# Crystals that contain yttrium: mean nearest-neighbour distance, static permittivity and elastic constant C12

The table below gives the mean nearest-neighbour distance, static permittivity and elastic constant C12 of 11 crystals that contain yttrium. All values come from PBEsol calculations carried out in the unnamed code.

```
crystal	structure	mean nearest-neighbour distance (Å)	static relative permittivity	C12 (GPa)
YInF6	P4/mmm	2.0985	6.63	16
YScIn2N4	R-3m	2.3165	44.25	114
LiYO2	P6_3/mmc	1.8980	18.86	63
YSc2Al2N5	R-3m	2.1706	37.09	130
YScGaN3	P3m1	2.2373	50.31	140
YAuO2	R-3m	2.0699	12.10	68
YSc2Ga2N5	R-3m	2.2072	48.22	139
Y2InN3	P-3m1	2.3839	43.23	106
Y2S3	P-3m1	2.7000	20.46	68
LuYV2O8	I-4	1.8219	16.75	130
Y2ScGaN4	R3m	2.2854	58.90	139
```

The table shows a general tendency for the static permittivity to rise as the elastic constant C12 rises. One exception concerns LuYV2O8 and Y2InN3: LuYV2O8 has the higher elastic constant C12, 130 GPa compared with 106 GPa, but its static permittivity, 16.75, is lower than the 43.23 of Y2InN3. If we separate the 6 crystals that contain nitrogen from the rest, their mean elastic constant C12 is 128 GPa, against 69 GPa for the remainder.